**Crystals that contain potassium: calculated band gap and volume per atom**

For 8 crystals that contain potassium, the band gap and volume per atom were calculated with PBE, using SIESTA. The results are given in the table below.

```
crystal,band gap (eV),volume per atom (Å³)
KLiMoO4 (Cm),3.758,17.466
KNaTaNbO6 (Pmmm),1.710,12.852
KLaCrO4 (Cmcm),0.000,13.338
K2GeBr6 (Fm-3m),0.308,31.589
KTlF3 (Fm-3m),1.634,22.164
CsKHfF6 (P3m1),7.115,18.805
CsKCr4As4 (C2/m),0.000,20.995
K2HfMoO6 (P4/mmm),0.000,13.416
```

No clear connection between the volume per atom and the band gap can be seen among these crystals. Of all crystals listed, K2GeBr6 has the largest volume per atom (31.589 Å³), while KNaTaNbO6 has the smallest (12.852 Å³). Separating the 4 crystals that contain oxygen from the rest gives a mean volume per atom of 14.268 Å³ for the former and 23.388 Å³ for the latter.